Below are 9 point defects in crystals that contain gallium. Their defect formation energy, maximum gap near the Fermi level and maximum atomic spin moment come from calculations with PBEsol in Quantum ESPRESSO.

| crystal | crystal structure | defect | defect formation energy (eV) | max. gap near the Fermi level (eV) | max. spin moment of an atom (μB) |
|---|---|---|---|---|---|
| AlGa3O6 | Cm | Ga vacancy (site 3 of 3), cell of 29 atoms | 9.528 | 2.53 | 0.577 |
| Al5GaN6 | P3m1 | Al vacancy (site 4 of 5), cell of 47 atoms | 9.312 | 1.89 | 0.481 |
| Al2Ga3InN6 | Cm | Al vacancy (site 1 of 2), cell of 35 atoms | 9.110 | 1.24 | 0.443 |
| AlGaO3 | R3c | Ga vacancy, cell of 39 atoms | 9.107 | 3.70 | 0.388 |
| MgGa2O4 | Imma | Mg vacancy, cell of 27 atoms | 8.957 | 2.12 | 0.315 |
| GaN | zinc blende | N interstitial, cell of 33 atoms | 5.984 | 1.07 | 0.204 |
| LiGaSiO4 | C2/m | Li vacancy, cell of 27 atoms | 5.218 | 3.54 | 0.115 |
| GaCuI4 | I-4 | Ga vacancy, cell of 29 atoms | 3.164 | 1.27 | 0.101 |
| Li3AlGa2O6 | C2/m | Li vacancy (site 2 of 2), cell of 35 atoms | 4.942 | 4.38 | 0.093 |

In the table, the maximum atomic spin moment ranges from 0.093 μB for the Li vacancy in Li3AlGa2O6 to 0.577 μB for the Ga vacancy in AlGa3O6. So the Ga vacancy in AlGa3O6 has the largest maximum atomic spin moment and the Li vacancy in Li3AlGa2O6 the smallest maximum atomic spin moment. There is a trend in the table. Crystals with a larger maximum atomic spin moment tend to have a higher defect formation energy. An exception is the Ga vacancy in GaCuI4. Its maximum atomic spin moment is larger than that of the Li vacancy in Li3AlGa2O6, at 0.101 μB against 0.093 μB. Its defect formation energy is lower, though, at 3.164 eV against 4.942 eV. The mean maximum atomic spin moment is 0.396 μB for the 5 crystals that contain aluminium. It is 0.184 μB for the other crystals.

All defects here are neutral. The energies assume that atoms are exchanged with the pure elements.